## Volume per atom, density and maximum zone-centre phonon frequency without LO shift across elemental crystals

This entry records volume per atom, density and maximum zone-centre phonon frequency without LO shift for 11 elemental crystals. None of the values are measured: each comes from a PBE calculation in Quantum ESPRESSO 7.5.

| crystal | volume per atom (Å³) | density (g/cm³) | max. phonon at Γ, no LO shift (cm⁻¹) |
|---|---|---|---|
| Au (P6_3/mmc) | 17.9 | 18.2 | 132 |
| Re (P6_3/mmc) | 14.9 | 20.7 | 171 |
| Sn (diamond) | 36.8 | 5.4 | 174 |
| Sn (P6_3/mmc) | 36.7 | 5.4 | 181 |
| Ge (diamond) | 23.8 | 5.1 | 273 |
| Al (P6_3/mmc) | 16.5 | 2.7 | 314 |
| Si (R-3) | 18.2 | 2.6 | 467 |
| Si (I-43m) | 22.4 | 2.1 | 514 |
| Si (Cmcm) | 22.0 | 2.1 | 519 |
| C (R-3) | 5.6 | 3.5 | 1250 |
| C (P6_3/mmc) | 5.7 | 3.5 | 1297 |

Maximum zone-centre phonon frequency without LO shift and density broadly run against each other here: a higher maximum zone-centre phonon frequency without LO shift usually comes with a lower density. C (P6_3/mmc) goes against this: its maximum zone-centre phonon frequency without LO shift is higher than that of Si (I-43m) (1297 cm⁻¹ against 514 cm⁻¹), yet its density is higher (3.5 g/cm³ against 2.1 g/cm³). Likewise for C (R-3) and Si (R-3), where C (R-3) has the higher maximum zone-centre phonon frequency without LO shift of the two at 1250 cm⁻¹ (against 467 cm⁻¹ for Si (R-3)) but a density of 3.5 g/cm³, which is higher than the 2.6 g/cm³ found for Si (R-3).